Data set: maximum zone-centre phonon frequency without LO shift and bulk modulus of crystals that contain cadmium

This table lists the maximum zone-centre phonon frequency without LO shift and bulk modulus of 8 crystals that contain cadmium. We calculate all values with SevenNet-0 in SevenNet.

\begin{tabular}{lrrr}
\hline
crystal & structure & max. phonon at Γ, no LO shift (cm⁻¹) & bulk modulus (GPa) \\
\hline
Cd2Co6CN & P4/mmm & 659.4 & 170 \\
Sc2CdO4 & spinel & 617.8 & 134 \\
CdSi2SnO6 & C2/c & 967.7 & 82 \\
MgCd4Se2S3 & Cm & 241.9 & 64 \\
CdPb3S4 & Pmmm & 252.0 & 54 \\
MnCdSeS & Cm & 268.4 & 48 \\
Cd5TeSe2S2 & I-4m2 & 241.2 & 44 \\
CdHgTeS & R3m & 227.4 & 37 \\
\hline
\end{tabular}

The data show a tendency for the maximum zone-centre phonon frequency without LO shift to follow the bulk modulus, so crystals with a higher bulk modulus mostly show a higher maximum zone-centre phonon frequency without LO shift. The tendency does not hold for MgCd4Se2S3 and MnCdSeS. Although MgCd4Se2S3 has a higher bulk modulus (64 GPa, against 48 GPa for MnCdSeS), its maximum zone-centre phonon frequency without LO shift of 241.9 cm⁻¹ is lower than the 268.4 cm⁻¹ of MnCdSeS. Averaged over the 5 crystals that contain sulfur, the bulk modulus comes to 49 GPa. The other crystals give a mean of 129 GPa.